## Calculated volume per atom, band gap and density of crystals of space group P4_2/mnm

We calculated the volume per atom, band gap and density of 6 crystals of space group P4_2/mnm with WC, using Quantum ESPRESSO, and collected the results in the table below. The mean atomic mass column is derived from the formula alone and is not part of the computed results.

| crystal | mean atomic mass (u) | volume per atom (Å³) | band gap (eV) | density (g/cm³) |
|---|---|---|---|---|
| Al2MoO6 | 27.32 | 9.65 | 0.8 | 4.700 |
| Ga2MoO6 | 36.82 | 10.40 | 0.6 | 5.879 |
| ZrO2 | 41.07 | 12.76 | 3.6 | 5.344 |
| In2MoO6 | 46.84 | 12.28 | 0.9 | 6.336 |
| HfO2 | 70.16 | 12.51 | 4.0 | 9.311 |
| WO2 | 71.95 | 11.07 | 0.0 | 10.788 |

The largest volume per atom in the table belongs to ZrO2 (12.76 Å³), and the smallest to Al2MoO6 (9.65 Å³). As a rule of thumb for this table, the larger the band gap, the larger the volume per atom, although the trend is not strict. The trend does not hold for Al2MoO6 and WO2. The band gap is 0.8 eV for Al2MoO6 and 0.0 eV for WO2, while the volume per atom is 9.65 Å³ for Al2MoO6, which is smaller than the 11.07 Å³ of WO2. The mean volume per atom is 10.78 Å³ for the group of 3 crystals that contain molybdenum, against 12.11 Å³ outside that group. Going down the group in the series Al2MoO6 9.65 Å³, Ga2MoO6 10.40 Å³, In2MoO6 12.28 Å³, the volume per atom increases at every step. As usual with WC, the calculated band gaps tend to fall below the measured values.